The table below gives the band gap, ionisation energy and electron affinity of 12 films that contain silicon, calculated with PBE in CP2K. The structures used here had already been relaxed with another method, PBEsol.

\begin{tabular}{lrrrrr}
\hline
crystal & crystal structure & film & band gap (eV) & ionisation energy (eV) & electron affinity (eV) \\
\hline
NaSi2N3(110) & Cmc2\_1 & 4.8 Å & 2.842 & 4.19 & 1.35 \\
SiC(10-10) & wurtzite & 8.0 Å, H-capped & 3.082 & 4.99 & 1.91 \\
SiGe3Sn2(010) & Cm & 4.2 Å, H-capped & 1.827 & 4.66 & 2.83 \\
Si2Ge(11-20) & P3m1 & 5.9 Å, H-capped & 1.556 & 4.58 & 3.02 \\
SiGeSn(100) & Ima2 & 6.2 Å, H-capped & 1.241 & 4.65 & 3.41 \\
Ti2SiO3(11-20) & – & 8 Å, Si at the surface & 0.371 & 4.30 & 3.93 \\
TaSiC2(11-20) & R3m & 6.4 Å & 0.189 & 4.23 & 4.04 \\
Si2Ge3C(010) & Cm & 3.6 Å & 0.765 & 5.01 & 4.25 \\
SiS2(110) & I-42d & 11.7 Å & 2.445 & 6.73 & 4.28 \\
Si2GeC(100) & Pmn2\_1 & 8.4 Å & 0.352 & 4.89 & 4.54 \\
Ge2SiN4(010) & P2\_1/m & 6.0 Å & 1.483 & 6.23 & 4.75 \\
Si2Ge2F(010) & – & 13 Å, H-capped, F at the surface & 0.373 & 6.87 & 6.49 \\
\hline
\end{tabular}

In most cases, going to a crystal with a higher ionisation energy also brings a larger electron affinity. The tendency does not hold everywhere. Take SiC(10-10) and TaSiC2(11-20): SiC(10-10) has the higher ionisation energy, 4.99 eV against 4.23 eV, but its electron affinity of 1.91 eV is smaller than the 4.04 eV of TaSiC2(11-20). The ionisation energy hardly differs between SiC(10-10) (4.99 eV) and Si2Ge3C(010) (5.01 eV). The electron affinity, on the other hand, does: 1.91 eV against 4.25 eV. If we sort the table by ionisation energy, Si2Ge2F(010) comes out on top with 6.87 eV and NaSi2N3(110) at the bottom with 4.19 eV.